## Calculated density of states near the Fermi level and work function of films with (111) faces

Listed below are 10 films with (111) faces and their density of states near the Fermi level and work function, each computed in Quantum ESPRESSO 7.5 with PBEsol.

| crystal | crystal structure | film | DOS within 0.2 eV of the Fermi level (states/eV per atom) | work function (eV) |
|---|---|---|---|---|
| Nb2Mo7(111) | – | 8 Å, Nb at the surface | 0.83 | 3.65 |
| Nb(111) | bcc | 8.5 Å | 1.29 | 3.84 |
| W(111) | Pm-3n | 8.4 Å | 0.90 | 4.49 |
| Cr(111) | bcc | 4.9 Å | 1.31 | 4.20 |
| Ru(111) | fcc | 10.9 Å | 1.24 | 5.06 |
| ZnAg3(111) | Cu3Au type | 9.2 Å | 0.42 | 4.72 |
| TaCo2Si3(111) | – | 12 Å, Ta at the surface | 0.34 | 3.77 |
| HfIr3(111) | Cu3Au type | 4.5 Å | 0.80 | 4.64 |
| LaMgPt2(111) | – | 9 Å, Pt at the surface | 0.65 | 4.04 |
| Sc5Al6In9(111) | – | 13 Å, Al at the surface | 0.52 | 4.21 |

The lowest density of states near the Fermi level was calculated for TaCo2Si3(111), 0.34 states/eV per atom, whereas Cr(111) reaches the highest density of states near the Fermi level in the set, 1.31 states/eV per atom. No tendency linking the work function to the density of states near the Fermi level could be identified from these data. For Cr(111) and Sc5Al6In9(111), the work functions agree closely (4.20 eV and 4.21 eV), while the density of states near the Fermi level is 1.31 states/eV per atom for the first and 0.52 states/eV per atom for the second.